We consider 8 sheets that contain selenium. Their layer spacing, interlayer binding energy and band gap were calculated at the LDA level with VASP and are listed in the table.

| crystal | form | layer spacing (Å) | binding energy of the two layers (J/m²) | band gap (eV) |
|---|---|---|---|---|
| Bi2Te2Se | parallel, Te over Se | 10.91 | 0.11 | 0.4 |
| WSeS | parallel, S over Se | 6.97 | 0.08 | 1.2 |
| NbSe2 | parallel, Se over Se | 6.72 | 0.16 | 0.0 |
| WSe2 | parallel, Se over W | 6.42 | 0.20 | 1.3 |
| MoSe2 | turned 180°, Se over Mo | 6.37 | 0.22 | 1.1 |
| ZrSeS | parallel, Se over Zr | 6.01 | 0.16 | 0.3 |
| PtSe2 | turned 180°, Se over a deeper Se | 5.24 | 0.27 | 0.4 |
| PbSe | turned 180°, Pb over Pb | 4.23 | 0.32 | 0.4 |

A larger layer spacing is mostly accompanied by a lower interlayer binding energy in this set, though not in every case. WSe2 runs against this trend. Its layer spacing is larger than that of ZrSeS (6.42 Å against 6.01 Å), yet its interlayer binding energy is higher (0.20 J/m² against 0.16 J/m²).